# Sheets that contain sulfur and their band gap and electron affinity

Below are the band gap and electron affinity of 10 sheets that contain sulfur. All values were calculated with PBE0@PBE using GPAW 26.7.0. For the geometry, we relied on structures relaxed earlier with r2SCAN+D3(BJ).

| crystal | form | band gap (eV) | electron affinity (eV) |
|---|---|---|---|
| Pd3P2S8 | 2 layers | 3.6 | 4.15 |
| GaS | 2 layers | 3.5 | 3.27 |
| InS | single layer | 3.3 | 3.90 |
| HfS2 | 4 layers | 2.8 | 4.48 |
| HfS3 | single layer | 2.7 | 4.08 |
| GeSn3S8 | 2 layers | 2.7 | 4.85 |
| Zr2PtSnS8 | 2 layers | 2.6 | 4.78 |
| W3MoS8 | 2 layers | 2.5 | 3.35 |
| WSeS | 2 layers | 2.4 | 2.77 |
| Sn2Se3S | 2 layers | 2.2 | 4.71 |

The band gap ranges from 2.2 eV for Sn2Se3S up to 3.6 eV for Pd3P2S8. Knowing the band gap of a crystal in this table tells us little about its electron affinity. If we take only the 3 crystals that contain tin, their mean band gap is 2.5 eV, while the rest of the table averages 3.0 eV.